**Lattice parameter b and lattice parameter a of crystals of space group F222**

SIESTA 5.4.2 calculations with revPBE gave the lattice parameter b and lattice parameter a of the 12 crystals of space group F222 in the table. Mean atomic masses come from the chemical formulas, not from the calculations.

| crystal | mean atomic mass (u) | b (Å) | a (Å) |
|---|---|---|---|
| SrYPd4C4 | 65 | 9.38 | 6.817 |
| SrYIr4C4 | 99 | 9.41 | 6.376 |
| SrYCo4C4 | 46 | 8.80 | 5.926 |
| SrYPt4C4 | 100 | 9.92 | 5.242 |
| HfSiGe | 93 | 8.86 | 5.193 |
| TiTaGe4 | 87 | 8.80 | 5.135 |
| TiNbGe4 | 72 | 8.81 | 5.127 |
| HfTiSi2Ge2 | 71 | 8.69 | 5.086 |
| TiVGe4 | 65 | 8.64 | 5.054 |
| TiSiGe | 50 | 8.53 | 4.982 |
| TiPtSi | 90 | 8.55 | 4.899 |
| TiPdSi | 61 | 8.53 | 4.890 |

A larger lattice parameter b generally goes with a larger lattice parameter a here, though not in every case. The tendency fails for SrYPt4C4 compared with SrYPd4C4. Its lattice parameter b is larger (9.92 Å against 9.38 Å), but its lattice parameter a is smaller (5.242 Å against 6.817 Å). The same deviation occurs for HfSiGe and SrYCo4C4. With 8.86 Å against 8.80 Å, HfSiGe has the larger lattice parameter b, yet its lattice parameter a of 5.193 Å is smaller than the 5.926 Å of SrYCo4C4. Averaged over the 4 crystals that contain carbon, the lattice parameter a is 6.090 Å, against 5.046 Å for the rest. The lattice parameter a is largest for SrYPd4C4 (6.817 Å) and smallest for TiPdSi (4.890 Å).